Density and transverse speed of sound across crystals of two elements

The table below lists density and transverse speed of sound for 14 crystals of two elements. These are calculated values, obtained with PW91 using VASP. The mean atomic mass column comes from the chemical formula alone, not from the calculations.

```
crystal,structure,density (g/cm³),mean atomic mass (u),transverse speed of sound (km/s)
SiC,NiAs type,3.9,20.0,6.289
AlN,NiAs type,4.0,20.5,6.678
AlN,wurtzite,3.2,20.5,6.183
AlN,P6_3/mmc,3.4,20.5,5.993
CuCl,zinc blende,4.1,49.5,1.596
ScSe,NiAs type,4.9,62.0,3.144
InN,rock salt,8.2,64.4,3.375
CdS,zinc blende,4.6,72.2,1.938
GeSe,rock salt,5.5,75.8,2.836
GaRu,CsCl type,10.2,85.4,2.960
ScTe,NiAs type,5.6,86.3,2.436
CuI,zinc blende,5.6,95.2,1.629
FePt3,Cu3Au type,17.7,160.3,2.078
AuPt,P4/mmm,19.3,196.0,1.273
```

The transverse speed of sound is highest for AlN (NiAs type), with 6.678 km/s, and lowest for AuPt, with 1.273 km/s. The transverse speed of sound and the mean atomic mass broadly run in opposite directions here. A higher transverse speed of sound usually means a lower mean atomic mass, though not in every case. The trend does not hold everywhere. GaRu has a higher transverse speed of sound than CuCl (2.960 km/s vs. 1.596 km/s), and still its mean atomic mass (85.4 u) is higher than that of CuCl (49.5 u). The 3 crystals that contain aluminium have a mean transverse speed of sound of 6.285 km/s, while the rest average 2.687 km/s.